Calculations with PBE in VASP gave the formation energies of 10 crystals that contain silicon, which are collected in this table. The mean atomic mass in the table was not a result of the calculations but followed from the formula.

| crystal | mean atomic mass (u) | formation energy (eV/atom) |
|---|---|---|
| ZrSi2N4 (P2_1/m) | 29.06 | -1.10 |
| Zr2Pt2SiGe3 (Pm) | 102.32 | -0.59 |
| Fe4Cu13Si4 (F-43m) | 55.32 | 0.12 |
| Si20Sn3C (P3m1) | 38.74 | 0.14 |
| HfTiSi2 (R-3m) | 70.63 | -0.49 |
| Si5Ge8Sn3 (Pmm2) | 67.35 | 0.07 |
| HfWSi2O8 (Pm) | 45.54 | -2.49 |
| SiSn3S8 (Immm) | 53.39 | -0.18 |
| SiGe11 (Cm) | 68.92 | 0.01 |
| Nb3Co2Ni2Si5 (Pmm2) | 54.53 | -0.38 |

In this set of crystals, the formation energy gave no clear indication of the mean atomic mass. Splitting the table into the 3 crystals that contain tin and the rest gave mean formation energies of 0.01 eV/atom and -0.70 eV/atom.